The table lists the density of states near the Fermi level and maximum atomic spin moment of 8 crystals of three elements. All values were calculated with PBE in GPAW.

| crystal | structure | DOS within 0.2 eV of the Fermi level (states/eV per atom) | max. spin moment of an atom (μB) |
|---|---|---|---|
| Cd3NiS4 | Amm2 | 0.4 | 1.264 |
| VGeO4 | Cmmm | 0.5 | 0.959 |
| MnCrSe2 | P-3m1 | 0.5 | 3.768 |
| Fe4PdPt3 | Cmmm | 0.7 | 2.918 |
| VCr2Te4 | C2/m | 0.5 | 3.056 |
| Mg2MnB6 | C2/m | 0.3 | 2.605 |
| MnCrSi2 | P2_1 | 0.8 | 1.225 |
| Ca2CrO4 | I4/mmm | 0.4 | 1.756 |

MnCrSe2 has the largest maximum atomic spin moment, with 3.768 μB. VGeO4 has the smallest, with 0.959 μB. For these crystals, knowing the density of states near the Fermi level does not help to guess the maximum atomic spin moment.